PET-OMat-S+D3(BJ) calculations performed in UPET provide the density and volume per atom of the 7 crystals of space group P4/nmm that contain oxygen collected here. The mean atomic mass listed in the table is obtained from the formula and does not depend on the calculations.

| crystal | mean atomic mass (u) | density (g/cm³) | volume per atom (Å³) |
|---|---|---|---|
| VPO5 | 23.13 | 3.248 | 11.825 |
| Bi2Se2O | 118.38 | 8.254 | 23.815 |
| PbO | 111.60 | 9.226 | 20.087 |
| LiHO | 7.98 | 1.579 | 8.392 |
| MgSnO2 | 43.75 | 5.027 | 14.453 |
| LaIO | 93.94 | 6.080 | 25.653 |
| YClO | 46.79 | 4.689 | 16.570 |

A larger volume per atom is, for most entries, accompanied by a higher mean atomic mass. The trend does not hold for LaIO and Bi2Se2O. Although the volume per atom of LaIO, 25.653 Å³, is larger than that of Bi2Se2O, 23.815 Å³, the mean atomic mass of LaIO (93.94 u) is lower than that of Bi2Se2O (118.38 u). The volume per atom ranges from 8.392 Å³ for LiHO to 25.653 Å³ for LaIO.